**Band gap, mean nearest-neighbour distance and lattice parameter c in a set of crystals of space group P4_2/mnm that contain oxygen**

The table lists 6 crystals of space group P4_2/mnm that contain oxygen with their band gap, mean nearest-neighbour distance and lattice parameter c, calculated with LDA+U in VASP 6.6.1. Unlike the other columns, the mean atomic mass comes directly from the formula, not from the calculations.

| crystal | band gap (eV) | mean atomic mass (u) | mean nearest-neighbour distance (Å) | c (Å) |
|---|---|---|---|---|
| SiO2 | 5.67 | 20.0 | 1.76 | 2.6729 |
| TiO2 | 2.25 | 26.6 | 1.96 | 2.9874 |
| NbO2 | 0.00 | 41.6 | 2.02 | 2.8961 |
| MoO2 | 0.00 | 42.6 | 1.98 | 3.1741 |
| HfO2 | 3.87 | 70.2 | 2.06 | 3.1803 |
| WO2 | 0.00 | 71.9 | 1.96 | 2.6590 |

- Among these crystals, SiO2 has the smallest mean nearest-neighbour distance, 1.76 Å, while that of HfO2 is largest, 2.06 Å.
- The lattice parameter c and the mean nearest-neighbour distance tend to rise together: a larger lattice parameter c usually means a larger mean nearest-neighbour distance.
- SiO2 and WO2 go against this tendency: SiO2 has the larger lattice parameter c (2.6729 Å against 2.6590 Å), yet its mean nearest-neighbour distance, 1.76 Å, is smaller than that of WO2, 1.96 Å.